### Computed band gap on the k-point mesh and maximum atomic spin moment for crystals of space group P321

For 9 crystals of space group P321, the table gives the band gap on the k-point mesh and maximum atomic spin moment as obtained from r2SCAN calculations carried out with VASP. The atomic positions and cell shapes had already been relaxed with PBE+U before the present calculations. A gap below 0.1 eV counts as zero. The mean atomic mass in the table is not a result of the calculations but follows directly from the chemical formula.

| crystal | gap on the k-point mesh (eV) | mean atomic mass (u) | max. spin moment of an atom (μB) |
|---|---|---|---|
| LiMn2F6 | 0.0 | 26 | 4.5 |
| NbCrSbO6 | 0.0 | 40 | 3.6 |
| Mn2AgF6 | 0.0 | 37 | 4.5 |
| Mn2Ge4Pb3O14 | 0.7 | 54 | 3.6 |
| NaFeCuF6 | 0.9 | 28 | 4.3 |
| NaGaFeF6 | 1.1 | 29 | 3.7 |
| GaCoAgF6 | 2.0 | 39 | 2.8 |
| ScCoAgF6 | 2.0 | 36 | 2.8 |
| LiMgCrF6 | 3.4 | 22 | 2.9 |

On the whole, the maximum atomic spin moment is smaller where the band gap on the k-point mesh is larger. An exception is found in NaFeCuF6 and NbCrSbO6, where the crystal with the larger band gap on the k-point mesh, NaFeCuF6 (0.9 eV against 0.0 eV), has the larger maximum atomic spin moment, 4.3 μB against 3.6 μB. Among the entries, 3 crystals contain manganese. Their maximum atomic spin moment averages 4.2 μB, while the others average 3.4 μB.